Computed electron affinity, ionisation energy and band gap for films that contain silicon

The table below gives electron affinity, ionisation energy and band gap for 14 films that contain silicon. All values were obtained from HSE06@PBE calculations carried out in GPAW 26.7.0. The geometries were taken from a preceding relaxation with PBEsol.

| crystal | crystal structure | film | electron affinity (eV) | ionisation energy (eV) | band gap (eV) |
|---|---|---|---|---|---|
| SiO2(001) | C2/c | 3.4 Å | 3.13 | 9.741 | 6.61 |
| MgSiP2(110) | I-42d | 16.2 Å | 4.04 | 5.949 | 1.91 |
| MgSiAs2(110) | I-42d | 6.3 Å | 4.53 | 5.466 | 0.94 |
| Si3Ge(100) | C2/m | 19.0 Å, H-capped | 3.59 | 4.942 | 1.35 |
| Si5Ge(100) | I-4m2 | 5.8 Å, H-capped | 3.00 | 5.191 | 2.19 |
| Si2Ge3Sn(010) | Imm2 | 6.1 Å, H-capped | 3.01 | 4.577 | 1.57 |
| Si3GeH(010) | – | 13 Å, H-capped, H at the surface | 3.59 | 4.742 | 1.15 |
| SnSiO4(010) | Pc | 10.7 Å | 4.80 | 9.312 | 4.51 |
| Si3GeC2(110) | C222_1 | 13.6 Å | 3.94 | 5.029 | 1.09 |
| SiGeN2O(001) | P2_1 | 14.4 Å | 3.23 | 7.461 | 4.23 |
| SiGe3(10-10) | P6_3mc | 13.7 Å, H-capped | 3.42 | 4.668 | 1.25 |
| Si2GeN4(010) | P2_1/m | 4.5 Å | 4.85 | 6.768 | 1.91 |
| Si5Sn(010) | Imm2 | 11.9 Å, H-capped | 3.39 | 4.621 | 1.23 |
| MgSiN2(110) | I-42d | 9.8 Å | 2.32 | 6.259 | 3.94 |

Among these crystals, SiO2(001) has the largest band gap, 6.61 eV, and MgSiAs2(110) the smallest, 0.94 eV. In general, the band gap is larger where the ionisation energy is higher, with some exceptions.

Compared with Si2Ge3Sn(010), MgSiAs2(110) has a higher ionisation energy (5.466 eV versus 4.577 eV) but a band gap that is smaller (0.94 eV versus 1.57 eV), contrary to the general tendency. A mean band gap of 5.12 eV is found for the 3 crystals that contain oxygen, compared with 1.68 eV for the rest.